### Calculated ionisation energy, band gap and electron affinity for films that contain oxygen

The unnamed code was used with PBE for all entries. The table holds ionisation energy, band gap and electron affinity. It covers 13 films that contain oxygen.

| crystal | crystal structure | film | ionisation energy (eV) | band gap (eV) | electron affinity (eV) |
|---|---|---|---|---|---|
| HfO2(010) | P2_1/c | 5.2 Å | 3.918 | 1.92 | 2.00 |
| LiLa2RuO6(010) | P2_1/c | 8.7 Å | 4.902 | 0.47 | 4.43 |
| ScAlMgO4(11-20) | R3m | 8.2 Å | 5.644 | 3.59 | 2.05 |
| ZnO(10-10) | wurtzite | 5.7 Å | 5.810 | 1.32 | 4.49 |
| TaNbO5(010) | P2_1/m | 5.8 Å | 6.209 | 2.38 | 3.83 |
| KSbO3(11-20) | R-3 | 11.0 Å | 6.273 | 2.32 | 3.96 |
| Zn2CdO3(100) | Cmc2_1 | 10.2 Å | 6.301 | 0.94 | 5.36 |
| Mg2SnO4(100) | Pbam | 7.8 Å | 6.540 | 1.73 | 4.81 |
| SiGeN2O(010) | Cm | 6.0 Å | 6.540 | 1.78 | 4.76 |
| ScAlO3(11-20) | R3c | 10.2 Å | 6.673 | 3.91 | 2.76 |
| MgSnO3(11-20) | R-3 | 10.7 Å | 6.738 | 1.31 | 5.43 |
| Ga2SiGeO7(010) | Cm | 8.1 Å | 7.350 | 1.88 | 5.47 |
| NbAlO4(100) | C2/m | 5.8 Å | 7.480 | 3.59 | 3.89 |

- Among these crystals, Ga2SiGeO7(010) has the largest electron affinity. HfO2(010) has the smallest one.
- There is an inverse trend here. Where the band gap is larger, the electron affinity is mostly smaller.
- Ga2SiGeO7(010) and LiLa2RuO6(010) break this trend. Ga2SiGeO7(010) has the larger band gap of the two, 1.88 eV against 0.47 eV. Yet its electron affinity is larger: 5.47 eV against 4.43 eV.
- 3 of the crystals contain aluminium. Their mean electron affinity is 2.90 eV. For the others it is 4.45 eV.